### Surface energy and density of states near the Fermi level across a set of films with (001) faces

Using FLEUR MaX-R8.1 with PBEsol, the surface energy and density of states near the Fermi level were calculated for 17 films with (001) faces, and the results are gathered in the table.

```
crystal,crystal structure,film,surface energy (J/m²),DOS within 0.2 eV of the Fermi level (states/eV per atom)
Pd(001),fcc,11.6 Å,1.91,2.1
Y(001),fcc,12.4 Å,1.07,1.9
Pt(001),fcc,15.7 Å,2.22,1.8
CoO(001),rock salt,6.2 Å,0.71,1.7
Ni(001),fcc,12.1 Å,2.66,1.7
Rh(001),fcc,20.9 Å,2.82,1.4
Ta(001),bcc,16.4 Å,2.80,1.1
NbPt2(001),Immm,8.5 Å,2.59,1.1
ZrAg(001),P4/nmm,19.6 Å,2.51,0.9
In(001),I4/mmm,11.3 Å,0.50,0.5
YSe(001),rock salt,17.1 Å,0.54,0.5
TiRuGe(001),P4/nmm,18.2 Å,1.04,0.4
Al(001),fcc,18.1 Å,1.15,0.4
WSi2(001),I4/mmm,15.7 Å,2.82,0.4
Zr2AlN3(001),I4/mmm,6.7 Å,1.89,0.3
Ag(001),fcc,6.2 Å,1.13,0.3
YP(001),rock salt,16.8 Å,0.85,0.1
```

With a surface energy of 1.91 J/m² for Pd(001) and 1.89 J/m² for Zr2AlN3(001), the two are almost alike in this respect, but their density of states near the Fermi level is quite different: 2.1 states/eV per atom against 0.3 states/eV per atom. Within this table, the surface energy and the density of states near the Fermi level show no clear relation to each other.